**Calculated minimum direct gap and volume per atom for crystals of space group Cmce**

The table below lists the minimum direct gap and volume per atom of 9 crystals of space group Cmce, all calculated with PBEsol in VASP.

| crystal | minimum direct gap (eV) | volume per atom (Å³) |
|---|---|---|
| SiO2 | 5.48 | 17.5 |
| BaSiN2 | 2.98 | 15.1 |
| LaSO | 1.94 | 18.8 |
| MoBi2O6 | 0.37 | 13.2 |
| Bi2TeO6 | 1.34 | 13.4 |
| Ba2PdH6 | 1.40 | 13.8 |
| Ba4Ti3O10 | 2.02 | 13.6 |
| WBi2O6 | 0.86 | 13.4 |
| Sr2SnO4 | 3.15 | 14.8 |

Reading down the minimum direct gap column, SiO2 has the largest value at 5.48 eV, and MoBi2O6 has the smallest at 0.37 eV. Comparing the columns, crystals with a larger volume per atom mostly have a larger minimum direct gap as well. A departure from this is found for LaSO and Sr2SnO4. Although the volume per atom of LaSO is larger (18.8 Å³ versus 14.8 Å³), its minimum direct gap is smaller (1.94 eV versus 3.15 eV).